The following table gathers calculated Fermi velocity and density of states near the Fermi level for 6 crystals that contain molybdenum. The calculations were performed in ABINIT 10.8.3 at the WC level. Structural relaxation had been carried out in advance with PBEsol. Unlike the other columns, the mean atomic mass is fixed by the formula alone and was not calculated.

```
crystal	structure	mean atomic mass (u)	mean Fermi velocity (×10⁵ m/s)	DOS within 0.2 eV of the Fermi level (states/eV per atom)
TaIrWMo	F-43m	163.24	3.7	1.0
TaRhWMo	F-43m	140.91	3.2	1.2
TaRuWMo	F-43m	140.45	4.0	0.8
MoN	rock salt	54.98	6.3	0.8
CrMoCN	P3m1	43.49	4.2	0.5
MoB2	P6/mmm	39.19	6.5	0.5
```

The mean atomic mass and the Fermi velocity broadly move in opposite directions: where the one is higher, the other is usually lower. Compare TaIrWMo with TaRhWMo: the mean atomic mass is higher for TaIrWMo (163.24 u, against 140.91 u), whereas the Fermi velocity is higher (3.7 ×10⁵ m/s, against 3.2 ×10⁵ m/s). Averaged over the 3 crystals that contain tantalum, the Fermi velocity is 3.6 ×10⁵ m/s, compared with 5.7 ×10⁵ m/s for the others.